For 8 crystals of space group Pn-3m, the density and mean nearest-neighbour distance were calculated with SevenNet-0 using SevenNet. The results are given in the table. Mean atomic masses were computed from the formula of each crystal and are not results of the calculations.

| crystal | density (g/cm³) | mean nearest-neighbour distance (Å) | mean atomic mass (u) |
|---|---|---|---|
| SiC2N4 | 1.2 | 1.28 | 15.4 |
| Ag2O | 6.8 | 2.09 | 77.2 |
| Mg3Bi2 | 5.0 | 2.97 | 98.2 |
| Zn3Sb2 | 5.6 | 2.76 | 87.9 |
| Cu2O | 6.1 | 1.85 | 47.7 |
| Zn3P2 | 4.6 | 2.47 | 51.6 |
| Li2O | 1.3 | 1.83 | 10.0 |
| Mg3As2 | 3.1 | 2.69 | 44.6 |

With some exceptions, the crystals with a higher mean atomic mass are also those with a larger mean nearest-neighbour distance. Although the mean atomic mass of Ag2O (77.2 u) is higher than that of Mg3As2 (44.6 u), the mean nearest-neighbour distance of Ag2O (2.09 Å) is smaller than that of Mg3As2 (2.69 Å). With 2.97 Å, the mean nearest-neighbour distance of Mg3Bi2 is the largest in the set. With 1.28 Å, that of SiC2N4 is the smallest.